## Density of states near the Fermi level, surface energy and work function of films with (110) faces

The table lists the density of states near the Fermi level, surface energy and work function of 10 films with (110) faces. The values were calculated with LDA in VASP.

```
crystal,crystal structure,film,DOS within 0.2 eV of the Fermi level (states/eV per atom),surface energy (J/m²),work function (eV)
LaSe(110),rock salt,12.7 Å,0.54,1.089,2.677
Ta2Nb4C3(110),C2/m,8.9 Å,0.62,3.377,3.908
WMo4(110),I4/m,9.9 Å,0.74,3.554,4.166
TiAg(110),P4/nmm,4.0 Å,1.29,1.871,4.224
NbNiSi(110),half-Heusler,3.9 Å,1.29,2.354,4.597
VN(110),zinc blende,7.7 Å,0.87,1.985,4.811
Mo(110),bcc,11.0 Å,0.83,3.258,4.825
CoNiSiGe(110),P4mm,6.6 Å,0.66,1.333,4.961
Al2CoNi(110),P4/mmm,11.9 Å,0.57,2.129,5.018
RuSi(110),CsCl type,6.1 Å,0.53,2.062,5.211
```

Of the crystals in the table, WMo4(110) has the highest surface energy, at 3.554 J/m². LaSe(110) has the lowest, at 1.089 J/m². In this table, the density of states near the Fermi level and the surface energy show no clear relation.